The table below lists the mean nearest-neighbour distance, density and formation energy of 19 crystals that contain lead, calculated with r2SCAN in VASP. Unlike the other columns, the mean atomic mass requires no calculation, as it is fixed by the formula.

<table>
<tr><th>crystal</th><th>mean nearest-neighbour distance (Å)</th><th>mean atomic mass (u)</th><th>density (g/cm³)</th><th>formation energy (eV/atom)</th></tr>
<tr><td>BaSr2Pb3O9 (P4/mmm)</td><td>2.297</td><td>71.88</td><td>7.73</td><td>-1.8724</td></tr>
<tr><td>BaSrPb2O6 (Imm2)</td><td>2.254</td><td>73.53</td><td>7.93</td><td>-1.9476</td></tr>
<tr><td>Ti2SnPbO6 (P4mm)</td><td>1.969</td><td>51.76</td><td>6.46</td><td>-2.5444</td></tr>
<tr><td>Ba3Ti2PbO9 (Cmmm)</td><td>2.155</td><td>57.26</td><td>6.92</td><td>-2.9304</td></tr>
<tr><td>SnPb3Se4 (Pmm2)</td><td>2.941</td><td>132.02</td><td>7.51</td><td>-0.6103</td></tr>
<tr><td>Cd2SnPb2Se5 (R3m)</td><td>2.955</td><td>115.28</td><td>7.27</td><td>-0.6049</td></tr>
<tr><td>K2PbPBr (Cmmm)</td><td>2.986</td><td>79.25</td><td>3.70</td><td>-0.7215</td></tr>
<tr><td>PbTiO3 (cubic perovskite)</td><td>2.127</td><td>60.61</td><td>8.30</td><td>-2.5642</td></tr>
<tr><td>Mg2HgPbSe4 (P3m1)</td><td>2.640</td><td>96.54</td><td>5.35</td><td>-0.8776</td></tr>
<tr><td>La2Zn6SiPb3 (P-6m2)</td><td>2.821</td><td>109.98</td><td>8.09</td><td>-0.0570</td></tr>
<tr><td>Al2Pb (I4/mmm)</td><td>2.926</td><td>87.05</td><td>6.58</td><td>0.2849</td></tr>
<tr><td>Mo3PbO8 (Immm)</td><td>2.000</td><td>51.92</td><td>6.87</td><td>-1.8444</td></tr>
<tr><td>SnPb3Te2S2 (P4/mmm)</td><td>3.103</td><td>132.45</td><td>7.18</td><td>-0.4243</td></tr>
<tr><td>Sn3Pb (I-42d)</td><td>3.050</td><td>140.83</td><td>8.07</td><td>0.1177</td></tr>
<tr><td>HfTi2Pb3O9 (P-3m1)</td><td>2.103</td><td>69.32</td><td>8.95</td><td>-2.6534</td></tr>
<tr><td>Ge7Pb (Pmm2)</td><td>2.492</td><td>89.45</td><td>5.98</td><td>0.0922</td></tr>
<tr><td>Mg5PbSe3S3 (Cm)</td><td>2.503</td><td>55.15</td><td>3.51</td><td>-1.3499</td></tr>
<tr><td>BaSr2Hf4PbO12 (P4/mmm)</td><td>2.226</td><td>71.29</td><td>8.44</td><td>-3.5058</td></tr>
<tr><td>ZnCdPbSe3 (P3m1)</td><td>2.619</td><td>103.65</td><td>5.80</td><td>-0.6251</td></tr>
</table>

In terms of formation energy, the extremes are Al2Pb (0.2849 eV/atom) and BaSr2Hf4PbO12 (-3.5058 eV/atom). Crystals with a larger mean nearest-neighbour distance generally have a higher formation energy as well, although the trend is not without exceptions. The tendency does not hold for K2PbPBr and Ge7Pb. The mean nearest-neighbour distance is 2.986 Å for K2PbPBr and 2.492 Å for Ge7Pb, while the formation energy is -0.7215 eV/atom and 0.0922 eV/atom respectively, so the formation energy of K2PbPBr is lower. For BaSrPb2O6, the mean nearest-neighbour distance is 2.254 Å and the formation energy -1.9476 eV/atom. For BaSr2Hf4PbO12, the figures are 2.226 Å and -3.5058 eV/atom, so a similar mean nearest-neighbour distance comes with a clearly different formation energy.